Computed density, formation energy and volume per atom for a set of crystals that contain silicon

The table lists 18 crystals that contain silicon with their density, formation energy and volume per atom, calculated with PBEsol in the unnamed code.

```
crystal           structure  density (g/cm³)  formation energy (eV/atom)  volume per atom (Å³)
NbSi2                P6/mmm            5.716                     −0.1769                 14.44
Ti4W3MoSi8               Pm            7.780                     −0.4687                 14.19
Hf3Co2Si3              Cmcm           10.370                     −0.9131                 14.76
TiSi3O8               P-6m2            1.924                     −2.8646                 18.71
Ti3CdNi3Si2            Amm2            6.630                     −0.5384                 13.59
Ti3Ni4Si                 Pm            6.722                     −0.5251                 12.55
Pt2Si          antifluorite           15.173                     −0.7374                 15.26
Ir3SiO8                Immm           10.245                     −1.2816                  9.90
MgZnSi2N4                Pc            4.010                     −1.0915                 10.45
Co5Si3Ge2            P4/mmm            7.879                     −0.3602                 11.05
ZrSi3O8                P3m1            2.110                     −2.8771                 19.90
Zr2Hf4TiIrSi8            Pm            8.749                     −0.7981                 16.15
TiPd6Si3Ge3           P-6m2            8.253                     −0.3802                 15.30
NiPd2PtSi4               Pm            8.586                     −0.6287                 14.00
Co2Ni3Si10           I4/mmm            5.006                     −0.5331                 12.71
Sc2V2SiGe              P4mm            4.951                     −0.6707                 16.35
HfSi3O8                Immm            5.968                     −2.8017                  9.06
Si2Sn3                  R3m            4.816                      0.1236                 28.43
```

Sorting by the density gives no clear ordering of the volume per atom. The density follows from the mean atomic mass (in u) divided by the volume per atom (in Å³), multiplied by 1.6605 to obtain g/cm³. The density ranges from 1.924 g/cm³ for TiSi3O8 to 15.173 g/cm³ for Pt2Si.